Crystals that contain potassium: calculated mean nearest-neighbour distance and formation energy

The mean nearest-neighbour distance and formation energy of 19 crystals that contain potassium have been calculated with vdW-DF-cx, using SIESTA. The results are collected in the following table.

```
crystal             structure  mean nearest-neighbour distance (Å)  formation energy (eV/atom)
K2MgF4                 I4/mmm                                2.199                       −3.32
K2NiF4                 I4/mmm                                2.198                       −2.50
KLaSn2O6               P4/mmm                                2.210                       −2.36
K2PdF4                 I4/mmm                                2.260                       −2.24
K3LaBr6                 Fm-3m                                3.179                       −2.07
RbK2Cr2AgO8             P-3m1                                1.944                       −1.99
KAl2TlCl8                Cmmm                                2.516                       −1.83
K4ZnHgCl8                  Pm                                2.620                       −1.81
KCdCl3       cubic perovskite                                2.788                       −1.80
K3NbO8                  I-42m                                1.847                       −1.67
K2Li2SeS                 Imma                                2.800                       −1.42
KTaS3                     R3c                                2.463                       −1.32
KNO3                      R3m                                1.598                       −1.19
K5NaSe3                 P-62m                                3.083                       −1.06
KNaAl2Te4                I422                                2.876                       −0.78
K4HgP2                   R-3m                                2.896                       −0.49
KAlNCl                    R3m                                2.176                       −0.31
KBaH3        cubic perovskite                                2.531                       −0.26
KAl2TlH8                 Cmmm                                1.915                       −0.12
```

The mean nearest-neighbour distance does not follow the formation energy in any clear way here. Of all entries, KAl2TlH8 has the highest formation energy, at −0.12 eV/atom, while K2MgF4 has the lowest, at −3.32 eV/atom. For the 3 entries that contain fluorine, the mean formation energy comes to −2.69 eV/atom. The other entries give a mean of −1.28 eV/atom.